We calculated the band gaps of 15 crystals of space group P4/mmm. The method was G0W0@PBE, and the program was VASP 6.6.1. Before these calculations, all structures had been relaxed with PBE. The mean atomic mass in the table comes from the formula alone. No calculation was needed for it.

| crystal | band gap (eV) | mean atomic mass (u) |
|---|---|---|
| Tl5ICl4 | 3.44 | 129.1 |
| BaHf2SnO6 | 4.06 | 70.9 |
| BaSrHf2O6 | 5.09 | 67.8 |
| CsRbF2 | 8.10 | 64.1 |
| BaCaHf2O6 | 5.26 | 63.0 |
| Zr2SnPbO6 | 2.40 | 60.4 |
| CsKF2 | 8.05 | 52.5 |
| BaSrZr2O6 | 4.59 | 50.3 |
| Ba2NbAlO6 | 1.87 | 49.1 |
| K6IBrO2 | 1.96 | 47.3 |
| LiAgCl2 | 2.93 | 46.4 |
| SrSc2HfO6 | 2.57 | 45.2 |
| K2TaNbO6 | 2.59 | 44.8 |
| Sc3InN4 | 1.21 | 38.2 |
| Sc3GaN4 | 1.20 | 32.6 |

The band gap of CsRbF2 is the largest in this set, at 8.10 eV. At the other end, Sc3GaN4 has a band gap of 1.20 eV. In this table, band gap and mean atomic mass mostly rise together. A few crystals may depart from this. The trend does not hold for CsKF2 and Tl5ICl4. CsKF2 has a larger band gap than Tl5ICl4 (8.05 eV and 3.44 eV). Its mean atomic mass of 52.5 u is still lower than the 129.1 u of Tl5ICl4. Splitting the table helps here. The 3 crystals that contain scandium average 1.66 eV in band gap, and the rest average 4.20 eV.